## Films that contain antimony, minimum direct gap and electron affinity

The table lists minimum direct gap and electron affinity for 9 films that contain antimony, all calculated with PBEsol in VASP.

```
crystal            crystal structure                     film  minimum direct gap (eV)  electron affinity (eV)
LaSbO4(010)                     Pbcn                    6.5 Å                      2.7                    2.72
Al2SbP(11-20)                   P3m1                    8.2 Å                      1.2                    3.92
Al2GaInSb4(11-20)                R3m                    8.8 Å                      1.0                    4.08
Al6SbAs2P3(100)                   C2                   12.0 Å                      0.8                    4.50
Ta2SbN5(001)                       –  10 Å, Sb at the surface                      0.6                    4.48
In2SbAs(110)                       –   9 Å, As at the surface                      0.6                    4.09
In3Sb2P(11-20)                  P3m1                    6.7 Å                      0.5                    4.52
AlGa3Sb4(11-20)                 P3m1                    6.5 Å                      0.4                    4.55
VGe2Sb(11-20)                    R3m                    3.6 Å                      0.4                    4.49
```

The electron affinity broadly runs against the minimum direct gap: a larger minimum direct gap usually comes with a smaller electron affinity. The trend fails for Al6SbAs2P3(100) and Ta2SbN5(001). Although the minimum direct gap of Al6SbAs2P3(100) is larger (0.8 eV, against 0.6 eV), its electron affinity is larger, at 4.50 eV against 4.48 eV. The largest electron affinity in the table is that of AlGa3Sb4(11-20) (4.55 eV), the smallest that of LaSbO4(010) (2.72 eV).